### The band gap and shear modulus of crystals that contain phosphorus

Here are the band gap and shear modulus I calculated for 7 crystals that contain phosphorus, using RPBE as implemented in VASP 6.6.1.

| crystal | structure | band gap (eV) | shear modulus (GPa) |
|---|---|---|---|
| WPN | P3m1 | 0.54 | 141.02 |
| NbP | I4_1md | 0.00 | 104.57 |
| GaP | zinc blende | 1.51 | 49.71 |
| AlP | zinc blende | 1.75 | 47.21 |
| Al4AsP3 | P-43m | 1.42 | 45.14 |
| Al3As2P | I-4m2 | 1.61 | 42.03 |
| InP | zinc blende | 0.41 | 30.63 |

Of all the crystals in the table, AlP has the largest band gap, at 1.75 eV, while NbP has the smallest, at 0.00 eV. Between the shear modulus and the band gap I can see no clear relation in this table.

As usual for RPBE, the calculated band gaps are likely smaller than the measured ones.